# Results for crystals that contain chlorine: minimum direct gaps

We calculated the minimum direct gaps of 14 crystals that contain chlorine with HSE06@PBE, using GPAW 26.7.0. The results are collected in the table. We did not relax the structures again. They had been relaxed earlier with rev-vdW-DF2. Unlike the other columns, the mean atomic mass followed directly from the formula.

| crystal | structure | minimum direct gap (eV) | mean atomic mass (u) |
|---|---|---|---|
| PtBrCl | Cc | 2.6 | 103 |
| LiCl | I4/mmm | 7.2 | 21 |
| GaTlBr2Cl2 | C2/m | 3.0 | 84 |
| GaInBr2Cl2 | C2/m | 2.8 | 69 |
| Sn2SbS2Cl3 | Cmc2_1 | 1.6 | 66 |
| HfCl4 | P2/c | 5.4 | 64 |
| KGaBr2Cl2 | C2/m | 2.8 | 57 |
| SiH5CBrN2Cl2 | Pmm2 | 1.9 | 19 |
| GeSnPCl | Pmn2_1 | 1.6 | 64 |
| InCl | Cmcm | 1.9 | 75 |
| WCl2O2 | Pmc2_1 | 3.3 | 57 |
| ClF3 | Cmc2_1 | 4.8 | 23 |
| Al2NCl | Pmn2_1 | 1.5 | 26 |
| Ga2NCl | Pmn2_1 | 2.6 | 47 |

Sorting the crystals by mean atomic mass did not bring the minimum direct gap into any clear order.

Calculations of this kind do not show whether all of these crystals can be made, and some of them exist only on paper.